Results for crystals that contain oxygen: net spin moment per atom and volume per atom

Listed below are 14 crystals that contain oxygen with their net spin moment per atom and volume per atom. All values were computed with PBE+U using VASP.

| crystal | net moment per atom (μB) | volume per atom (Å³) |
|---|---|---|
| SrLa2MnO5 (I4/mcm) | 0.00 | 15.6 |
| Li2Mn2SnO6 (Cmce) | 0.00 | 11.7 |
| BaNi2Si2O7 (Cmcm) | 0.00 | 13.9 |
| Co2TeO6 (P4_2/mnm) | 0.00 | 10.7 |
| AlFeO3 (R-3) | 0.00 | 9.6 |
| NaV2O5 (Pmn2_1) | 0.12 | 13.4 |
| Li3Fe4CoO8 (P-1) | 0.25 | 9.5 |
| Cr3Co2NiO8 (R-3m) | 0.29 | 10.6 |
| CrCuSbO4 (Imma) | 0.36 | 12.5 |
| CrNiAg2O4 (C2/c) | 0.50 | 12.3 |
| TaCr3O8 (Pc) | 0.58 | 10.8 |
| NbFeO2F2 (Imma) | 0.60 | 12.5 |
| Lu3Mn2O7 (I4/mmm) | 0.75 | 12.1 |
| Mn2GaO4 (spinel) | 1.29 | 11.4 |

Within this set, the net spin moment per atom does not follow the volume per atom in any recognizable way. The volume per atom hardly separates Co2TeO6 (10.7 Å³) from TaCr3O8 (10.8 Å³). Their net spin moments per atom, 0.00 μB and 0.58 μB, differ distinctly.